Here we report the elastic constant C12 and density for 9 crystals that contain phosphorus, all calculated with PET-OMat-S using UPET 0.3.1.

| crystal | structure | C12 (GPa) | density (g/cm³) |
|---|---|---|---|
| Ta2VP3 | P-6 | 139.8 | 8.20 |
| CuSiP2 | I-42d | 96.3 | 3.53 |
| RuPbP2 | R3m | 76.7 | 6.63 |
| Ag2PSe | R-3m | 70.1 | 7.00 |
| B3SbAsP | P3m1 | 52.5 | 4.90 |
| Ga3B2P5 | R3m | 51.2 | 3.77 |
| Ga2InP3 | P3m1 | 40.6 | 4.23 |
| Ca2ZnP2 | I4/mmm | 32.4 | 2.64 |
| K4SnP2 | R-3m | 9.0 | 2.10 |

The table's highest density belongs to Ta2VP3 (8.20 g/cm³), its lowest to K4SnP2 (2.10 g/cm³). A higher elastic constant C12 generally goes with a higher density in this table. CuSiP2 and B3SbAsP run against this tendency: CuSiP2 has the higher elastic constant C12 (96.3 GPa against 52.5 GPa), yet its density is lower (3.53 g/cm³ against 4.90 g/cm³).